Calculated values of maximum zone-centre phonon frequency without LO shift, density and minimum optical phonon frequency for 10 crystals that contain ytterbium follow. Method: PET-OMat-S, program: UPET.

```
crystal            max. phonon at Γ, no LO shift (cm⁻¹)  density (g/cm³)  min. optical phonon at Γ (cm⁻¹)
YbNi2SiGe (I4mm)                                    370             8.55                              107
YbSi (Cmcm)                                         339             8.11                              101
YbC6 (P6_3/mmc)                                    1486             5.84                               57
CaYbMg4 (P-6m2)                                     312             3.22                               57
SrYbMg4Sb4 (P2/m)                                   248             4.88                               35
YbScSb4 (Amm2)                                      163             7.61                               21
YbBiSb (Amm2)                                       118             9.92                               14
YbWSnO6 (P4mm)                                      843             7.53                              -92
YbHfWO6 (P4mm)                                      890             8.30                              -95
YbZrWO6 (P4mm)                                      872             7.08                              -99
```

YbNi2SiGe has the highest minimum optical phonon frequency in the table, 107 cm⁻¹, and YbZrWO6 the lowest, -99 cm⁻¹. Knowing the maximum zone-centre phonon frequency without LO shift of an entry says little about its minimum optical phonon frequency in this table. 3 entries contain oxygen. Their minimum optical phonon frequency averages -95 cm⁻¹, compared with 56 cm⁻¹ for the others. The table lists imaginary phonon frequencies as negative numbers. Any such entry means the structure is not stable in this form.